I calculated elastic constant C33 and maximum zone-centre phonon frequency without LO shift for 9 crystals of space group P6_3/m with PBE, using the unnamed plane-wave code. The results are collected in the table below.

\begin{tabular}{lrr}
\hline
crystal & C33 (GPa) & max. phonon at Γ, no LO shift (cm⁻¹) \\
\hline
Sn3Sb4 & 33.46 & 164.6 \\
Ge3Sb4 & 51.73 & 205.1 \\
Sn3P4 & 77.20 & 356.8 \\
Hf3Ru2 & 228.24 & 361.6 \\
Sc3Ru2 & 192.76 & 378.1 \\
Ge3P4 & 95.18 & 386.7 \\
Sn3N4 & 241.05 & 731.5 \\
Ge3N4 & 385.40 & 867.1 \\
Si3N4 & 520.44 & 1026.8 \\
\hline
\end{tabular}

Of all the crystals, Si3N4 has the highest elastic constant C33, at 520.44 GPa, and Sn3Sb4 has the lowest, at 33.46 GPa. On the whole, a higher elastic constant C33 goes with a higher maximum zone-centre phonon frequency without LO shift in this table. Hf3Ru2 and Ge3P4 are an exception. Hf3Ru2 has the higher elastic constant C33 (228.24 GPa against 95.18 GPa). Yet its maximum zone-centre phonon frequency without LO shift is lower, at 361.6 cm⁻¹ against 386.7 cm⁻¹. Averaged over the 3 crystals that contain nitrogen, the elastic constant C33 is 382.30 GPa, against 113.09 GPa for the remaining ones.